Calculated work function and density of states near the Fermi level for films that contain titanium

This table holds calculated work function and density of states near the Fermi level for 6 films that contain titanium. The method was optB88-vdW, and the program SIESTA. The structures used were those relaxed previously with r2SCAN, a separate method.

```
crystal          crystal structure    film  work function (eV)  DOS within 0.2 eV of the Fermi level (states/eV per atom)
TiGe2(001)                    Fddd  13.1 Å                 4.1                                                       0.72
HfTi2CN2(10-10)              P-3m1   8.0 Å                 3.8                                                       0.41
Ti5Ru4W(101)                P4/mmm   9.0 Å                 3.3                                                       0.67
HfTiCrN3(010)                 Imm2   8.6 Å                 3.1                                                       0.24
TiTaC(11-20)                  P3m1   7.6 Å                 3.1                                                       0.76
ZrTi4N5(001)                  Immm   7.6 Å                 2.9                                                       0.57
```

Among these crystals the density of states near the Fermi level is highest for TiTaC(11-20) (0.76 states/eV per atom) and lowest for HfTiCrN3(010) (0.24 states/eV per atom). In this table the density of states near the Fermi level and the work function show no clear relation. The 3 crystals that contain nitrogen have a mean density of states near the Fermi level of 0.41 states/eV per atom. The others have a mean of 0.72 states/eV per atom.